Computed maximum gap near the Fermi level and maximum atomic spin moment for a set of point defects in crystals that contain tin

For 7 point defects in crystals that contain tin, the maximum gap near the Fermi level and maximum atomic spin moment were computed with WC using GPAW, and the results are collected in the following table. All structures were relaxed beforehand with PBE, and these geometries were kept for the present calculations.

\begin{tabular}{lrrrr}
\hline
crystal & crystal structure & defect & max. gap near the Fermi level (eV) & max. spin moment of an atom (μB) \\
\hline
ZnSnS2 & – & 11.1\% In, sheet & 0.953 & 0.13 \\
HfSnPb2O6 & Amm2 & 16.7\% N & 1.252 & 0.27 \\
Ba2ZrSnO6 & P4/mmm & Zr vacancy, cell of 39 atoms & 3.056 & 0.27 \\
Cs2SnI3Br3 & Fmm2 & 16.7\% S & 1.950 & 0.30 \\
Na6Sn2S7 & C2/c & Nb-doped, cell of 30 atoms & 1.935 & 0.41 \\
HfSi2SnO8 & I-4m2 & 25\% B & 1.960 & 0.14 \\
SnSiO4 & P2\_1 & N-doped, cell of 24 atoms & 1.765 & 0.29 \\
\hline
\end{tabular}

No tendency linking the maximum gap near the Fermi level to the maximum atomic spin moment could be identified from these data. The maximum atomic spin moments range from 0.13 μB for ZnSnS2 with 11.1% In to 0.41 μB for Nb-doped Na6Sn2S7. A comparison of Nb-doped Na6Sn2S7 and HfSi2SnO8 with 25% B shows that a similar maximum gap near the Fermi level (1.935 eV, 1.960 eV) does not imply a similar maximum atomic spin moment (0.41 μB, 0.14 μB).